I calculated the density of states near the Fermi level, density and formation energy of 9 crystals that contain aluminium with PBE, using Quantum ESPRESSO 7.5, and the values are collected below.

```
crystal      structure  DOS within 0.2 eV of the Fermi level (states/eV per atom)  density (g/cm³)  formation energy (eV/atom)
TiAl3N4          Pm-3m                                                      0.178              4.3                      -1.190
AlInSbN            R3m                                                      0.241              5.2                       0.018
AlAgSeO            R3m                                                      0.289              4.9                      -1.061
Al3Cu3Ru2        P-6m2                                                      0.457              6.7                      -0.130
AlNiCu            I4mm                                                      0.462              6.8                      -0.335
Al2CoNi2        I4/mmm                                                      0.520              6.6                      -0.482
Ti2Al3Cu            Cm                                                      0.745              4.3                      -0.326
AlCoMo            P31m                                                      0.855              7.4                      -0.010
Cs3NbAl2Ge3      P-62m                                                      0.902              4.0                       0.174
```

Of all entries, AlCoMo shows the highest density, at 7.4 g/cm³, while the lowest density belongs to Cs3NbAl2Ge3, at 4.0 g/cm³. The density and the density of states near the Fermi level do not appear to be related in any clear way here.